# Crystals that contain tin: mean nearest-neighbour distance, formation energy and density

Below are mean nearest-neighbour distance, formation energy and density for 7 crystals that contain tin, as obtained from calculations with PBEsol in VASP. The mean atomic mass is not a calculated result. It follows from the chemical formula. These calculations do not show whether all of these crystals can be made. Some of them exist only on paper.

| crystal | structure | mean atomic mass (u) | mean nearest-neighbour distance (Å) | formation energy (eV/atom) | density (g/cm³) |
|---|---|---|---|---|---|
| MgAl2SnO6 | R32 | 29.3 | 1.91 | −2.528 | 5.1 |
| CdSnS2 | Pmmm | 73.8 | 2.74 | −0.483 | 5.6 |
| Ge2SnTe3 | P3m1 | 107.8 | 2.91 | −0.150 | 6.4 |
| Pd2PtSnTe4 | Pm | 129.6 | 2.65 | −0.253 | 9.2 |
| Co2NiSn | Heusler | 73.8 | 2.53 | 0.025 | 9.8 |
| NiPd2Sn | Pmmn | 97.6 | 2.70 | −0.393 | 11.0 |
| CoCuAu4Sn2 | I4mm | 143.5 | 2.72 | 0.060 | 14.1 |

The density ranges from 5.1 g/cm³ for MgAl2SnO6 to 14.1 g/cm³ for CoCuAu4Sn2. Where the formation energy is higher, the density is usually higher too. Ge2SnTe3 and NiPd2Sn do not follow this tendency. Ge2SnTe3 has the higher formation energy (−0.150 eV/atom against −0.393 eV/atom), but its density is lower (6.4 g/cm³ against 11.0 g/cm³).